**Maximum atomic spin moment and density of states near the Fermi level of crystals that contain germanium**

We calculated the maximum atomic spin moment and density of states near the Fermi level of 8 crystals that contain germanium with WC, using GPAW, and collected the results in the table below. The geometries used here had been relaxed with PBEsol first.

| crystal | structure | max. spin moment of an atom (μB) | DOS within 0.2 eV of the Fermi level (states/eV per atom) |
|---|---|---|---|
| MnZn2Ge2 | Imm2 | 2.980 | 0.43 |
| CrFeSiGe | P2_1 | 0.657 | 0.88 |
| FeGe | P2_13 | 1.058 | 0.86 |
| Zn2CrGe2 | Imm2 | 1.965 | 0.38 |
| VZn2Ge2 | Imm2 | 1.481 | 0.78 |
| Co2Ni2SiGe | P3m1 | 0.000 | 0.77 |
| Fe2CoGe | F-43m | 2.598 | 0.46 |
| LaVGe4 | F222 | 0.793 | 0.66 |

On the whole, the maximum atomic spin moment drops as the density of states near the Fermi level rises, though not in every case. FeGe and Co2Ni2SiGe run the other way. The density of states near the Fermi level of FeGe, at 0.86 states/eV per atom, is higher than the 0.77 states/eV per atom of Co2Ni2SiGe, yet the maximum atomic spin moment of FeGe is larger, at 1.058 μB against 0.000 μB.